Calculations with PBE in FLEUR were performed for 10 crystals of space group P4/mmm, and the resulting density of states near the Fermi level and Fermi velocity are collected in the table below. All calculations were performed on structures previously relaxed with PBEsol. The values of the mean atomic mass follow directly from the chemical formula and are not calculated results.

| crystal | mean atomic mass (u) | DOS within 0.2 eV of the Fermi level (states/eV per atom) | mean Fermi velocity (×10⁵ m/s) |
|---|---|---|---|
| Hf2CN | 96 | 0.22 | 9.043 |
| Ga2CuPt | 100 | 0.31 | 7.909 |
| Mn2CoAu | 91 | 0.48 | 4.895 |
| TeSe | 103 | 0.53 | 14.681 |
| BaHfZn2 | 112 | 0.63 | 4.122 |
| Fe2CoRh | 68 | 0.80 | 2.966 |
| IrRu | 147 | 0.89 | 6.960 |
| TaCu2Ir | 125 | 0.91 | 3.555 |
| Co2AgMo | 80 | 1.26 | 2.327 |
| Co3Ir | 92 | 1.37 | 2.941 |

The lowest Fermi velocity is obtained for Co2AgMo, with 2.327 ×10⁵ m/s, and the highest for TeSe, with 14.681 ×10⁵ m/s. A higher Fermi velocity tends to go with a lower density of states near the Fermi level in this table.

An exception is found in TeSe and Ga2CuPt: TeSe has the higher Fermi velocity of the two (14.681 ×10⁵ m/s against 7.909 ×10⁵ m/s), yet its density of states near the Fermi level is higher than that of Ga2CuPt (0.53 states/eV per atom against 0.31 states/eV per atom). The Fermi velocity is nearly the same for Fe2CoRh and Co3Ir, at 2.966 ×10⁵ m/s and 2.941 ×10⁵ m/s. Their density of states near the Fermi level, however, is 0.80 states/eV per atom and 1.37 states/eV per atom. The mean Fermi velocity is 3.282 ×10⁵ m/s among the 4 crystals that contain cobalt and 7.712 ×10⁵ m/s among those that do not.